# Computed values of magnetocrystalline anisotropy per volume, orbital moment of the most magnetic element and net spin moment per atom for crystals of three elements

The following table gives 6 crystals of three elements together with their magnetocrystalline anisotropy per volume, orbital moment of the most magnetic element and net spin moment per atom, as obtained from rVV10 calculations run in VASP 6.6.1.

```
crystal          magnetic anisotropy per volume, positive for an easy axis (MJ/m³)  orbital moment of the most magnetic element (μB)  net moment per atom (μB)
ZnCoTe2 (P-4m2)                                                              -1.36                                              0.19                     0.000
TiVS4 (P-3m1)                                                                -0.05                                             -0.01                     0.157
VSnS4 (P-3m1)                                                                -0.07                                             -0.02                     0.167
HfVS4 (P-3m1)                                                                -0.07                                             -0.01                     0.168
ZrVS4 (P-3m1)                                                                -0.06                                             -0.02                     0.169
CrGa2S4 (P-3m1)                                                               0.11                                             -0.02                     0.488
```

The orbital moment of the most magnetic element runs against the net spin moment per atom here. In most pairs of crystals, the one with the larger net spin moment per atom has the lower orbital moment of the most magnetic element. Look at HfVS4 and VSnS4 to see that the rule is not strict: HfVS4 has a larger net spin moment per atom (0.168 μB against 0.167 μB), but a higher orbital moment of the most magnetic element (-0.01 μB against -0.02 μB). The net spin moment per atom ranges from 0.000 μB for ZnCoTe2 up to 0.488 μB for CrGa2S4.